### Data set: band gaps of crystals of space group P-3m1

We calculate the band gaps of 6 crystals of space group P-3m1 with GLLB-SC, running GPAW, and collect the results in this table. All structures use geometries that rev-vdW-DF2 relaxed beforehand. The formula alone fixes the mean atomic mass, so this column is not a calculated result.

```
crystal	mean atomic mass (u)	band gap (eV)
WTeSe	130.1	1.05
Sc2GeSb2Se7	79.9	0.79
CdGe2I6	113.2	2.82
WTeS	114.5	0.56
PbBi4Te7	161.4	0.77
Ge2Sb2S5	61.0	0.77
```

The table's largest band gap belongs to CdGe2I6 (2.82 eV), its smallest to WTeS (0.56 eV). In these data, the band gap does not follow the mean atomic mass in any clear way.